This memo covers 11 crystals of three elements. For each one the table gives the density, bulk modulus and shear modulus, calculated with PET-OMat-S in UPET.

```
crystal   structure  density (g/cm³)  bulk modulus (GPa)  shear modulus (GPa)
Ca3GeP        Pm-3m             2.37                36.3                22.33
Li2FeCl4       Cmmm             2.57                23.4                12.89
Al3AsP2          Cc             2.78                77.2                44.13
Li4ZrTi3       I4mm             2.81                29.8                16.63
YAlN2        P4/mmm             4.89               175.7               134.81
Y5Al3N8        C2/m             5.11               107.6                75.84
V2Si3Ge          C2             5.38               162.8               122.23
FeCoNi2        P4mm             8.75               176.0                72.87
Pd4SiGe3         R3             8.83               120.0                15.97
Hf3PtSi4         Pm            10.31               135.0                49.56
PdIrGe2        P2_1            11.90               150.4                36.79
```

The data show a positive link between bulk modulus and shear modulus, although some crystals may not follow it. I find that PdIrGe2 and Y5Al3N8 break the tendency. PdIrGe2 has the higher bulk modulus (150.4 GPa to 107.6 GPa), while its shear modulus, 36.79 GPa, is lower than that of Y5Al3N8, 75.84 GPa.

I find the highest bulk modulus for FeCoNi2, 176.0 GPa, and the lowest bulk modulus for Li2FeCl4, 23.4 GPa. The bulk modulus of YAlN2, 175.7 GPa, is close to that of FeCoNi2, 176.0 GPa. Their shear moduli are not close: 134.81 GPa for YAlN2 and 72.87 GPa for FeCoNi2.